This table lists the density of states near the Fermi level and elastic constant C12 of 7 crystals of space group P4/mmm. The values were calculated with PBEsol in the unnamed code. Unlike the other values, the mean atomic mass is not a result of the calculations. It is taken from the formula.

| crystal | DOS within 0.2 eV of the Fermi level (states/eV per atom) | C12 (GPa) | mean atomic mass (u) |
|---|---|---|---|
| TaNb2Ru3 | 0.990 | 192.31 | 111.7 |
| In2Co | 0.680 | 41.00 | 96.2 |
| Ta2VMo3 | 0.672 | 163.30 | 116.8 |
| Ta4WMo5 | 0.531 | 160.96 | 138.7 |
| Ta2Al5Cu | 0.517 | 140.28 | 70.0 |
| NbZnAu6 | 0.476 | 165.70 | 167.5 |
| Sc2AlGa | 0.418 | 0.88 | 46.7 |

Most crystals with a higher elastic constant C12 also show a higher mean atomic mass. This does not have to hold for every pair. One exception can be seen when TaNb2Ru3 is compared with Ta4WMo5. TaNb2Ru3 has the higher elastic constant C12, 192.31 GPa against 160.96 GPa. But its mean atomic mass is lower, 111.7 u against 138.7 u.